The table below lists the longitudinal speed of sound and lattice thermal conductivity at 300 K of 12 crystals of space group R-3m, all calculated with PET-OMAD-S in UPET 0.3.1.

| crystal | longitudinal speed of sound (km/s) | lattice thermal conductivity at 300 K (W/(m K)) |
|---|---|---|
| GaAlN2 | 8.9 | 16.9 |
| Sc2GaInN4 | 7.1 | 7.1 |
| YSc2In2N5 | 7.1 | 7.6 |
| GaIn3Cd2O8 | 5.3 | 11.0 |
| RbYS2 | 4.6 | 4.1 |
| Ca2AsI | 3.8 | 1.8 |
| RbLuS2 | 3.7 | 2.9 |
| CsYSe2 | 3.7 | 2.6 |
| RbLaSe2 | 3.4 | 1.9 |
| RbLuSe2 | 3.4 | 2.9 |
| RbLuTe2 | 2.8 | 1.6 |
| CsBiTe2 | 2.5 | 1.1 |

At the top of the range for lattice thermal conductivity at 300 K stood GaAlN2 with 16.9 W/(m K), and at the bottom stood CsBiTe2 with 1.1 W/(m K). In most cases, a crystal with a higher lattice thermal conductivity at 300 K also showed a higher longitudinal speed of sound. RbLuSe2 and Ca2AsI were one exception. Although RbLuSe2 had the higher lattice thermal conductivity at 300 K (2.9 W/(m K), against 1.8 W/(m K) for Ca2AsI), its longitudinal speed of sound of 3.4 km/s was lower than the 3.8 km/s of Ca2AsI. For the 3 crystals that contain gallium, the mean lattice thermal conductivity at 300 K came to 11.7 W/(m K). For the remaining crystals it came to 2.9 W/(m K).